Listed here are 13 crystals that contain bismuth with their formation energy and mean nearest-neighbour distance. All values were calculated with LDA in VASP 6.6.1.

| crystal | formation energy (eV/atom) | mean nearest-neighbour distance (Å) |
|---|---|---|
| AlIn4BBi4P2 (C222) | 0.1881 | 2.5121 |
| CaMn2BiSb (P3m1) | 0.0318 | 2.6623 |
| GeBi2Te2Se2 (I-4m2) | −0.1154 | 2.8606 |
| SnBi2Te4 (I-4m2) | −0.1204 | 3.0754 |
| MgZrBi2 (R-3m) | −0.2003 | 2.9761 |
| NaAg2BiS4 (I-42m) | −0.2890 | 2.4936 |
| Li2TaBiN4 (C2/m) | −0.4509 | 2.1356 |
| Ba2Bi2Se5 (P-3m1) | −1.0588 | 3.0373 |
| BiFeO3 (cubic perovskite) | −1.4504 | 2.0391 |
| AlBiTeO2 (I4mm) | −1.5434 | 2.2406 |
| GaIn2BiO6 (R3) | −1.8706 | 2.0562 |
| Ba6Na2BiAsO12 (R-3) | −2.4827 | 2.1925 |
| Sc2AlBiO6 (R3) | −3.1596 | 1.9868 |

Where the formation energy is higher, the mean nearest-neighbour distance is in most cases larger too. One case against the tendency: AlIn4BBi4P2, with a higher formation energy than Ba2Bi2Se5 (0.1881 eV/atom against −1.0588 eV/atom), has a mean nearest-neighbour distance of 2.5121 Å, which is smaller than the 3.0373 Å of Ba2Bi2Se5. Of all entries, AlIn4BBi4P2 has the highest formation energy (0.1881 eV/atom) and Sc2AlBiO6 the lowest (−3.1596 eV/atom). A mean formation energy of −2.1013 eV/atom holds for the 5 crystals that contain oxygen, against −0.2519 eV/atom for all others.